Listed below are the ionisation energy, minimum direct gap and electron affinity of 12 films that contain gallium. All values were calculated with PBE using VASP 6.6.1. Structures relaxed beforehand with PBEsol were used.

| crystal | crystal structure | film | ionisation energy (eV) | minimum direct gap (eV) | electron affinity (eV) |
|---|---|---|---|---|---|
| NbGaO4(010) | Cmmm | 13.4 Å | 7.18 | 1.92 | 5.260 |
| Al2GaAs3(010) | Imm2 | 6.0 Å | 5.14 | 0.71 | 4.882 |
| GaP(110) | zinc blende | 13.5 Å | 5.29 | 1.73 | 4.346 |
| Al2GaP3(11-20) | P3m1 | 7.7 Å | 5.64 | 1.53 | 4.314 |
| Al3GaO6(11-20) | R-3 | 9.7 Å | 7.35 | 3.16 | 4.183 |
| AlGa2Sb2As(100) | Imm2 | 8.5 Å | 4.64 | 0.51 | 4.127 |
| Ga2Se3(010) | Cc | 17.5 Å | 5.34 | 1.31 | 4.035 |
| Ga5As4P(11-20) | R3m | 7.9 Å | 5.00 | 1.42 | 3.996 |
| AlGa4Sb5(11-20) | R3m | 8.7 Å | 4.55 | 1.02 | 3.967 |
| GaAs(10-10) | wurtzite | 6.9 Å | 4.93 | 1.15 | 3.849 |
| AlGaInAs3(11-20) | P3m1 | 4.1 Å | 5.29 | 1.83 | 3.620 |
| GaAlN2(010) | Pmc2_1 | 5.4 Å | 5.79 | 2.52 | 3.471 |

Al3GaO6(11-20) has the highest ionisation energy of the table, 7.35 eV, and AlGa4Sb5(11-20) the lowest, 4.55 eV. A tendency is seen for the minimum direct gap to be larger in crystals whose ionisation energy is higher.

This does not hold for Al2GaAs3(010) and GaAs(10-10). The ionisation energy of Al2GaAs3(010) is higher, 5.14 eV against 4.93 eV, while its minimum direct gap is smaller, 0.71 eV against 1.15 eV. Crystals that contain arsenic, 5 in number, have a mean ionisation energy of 5.00 eV. For the others the mean is 5.88 eV.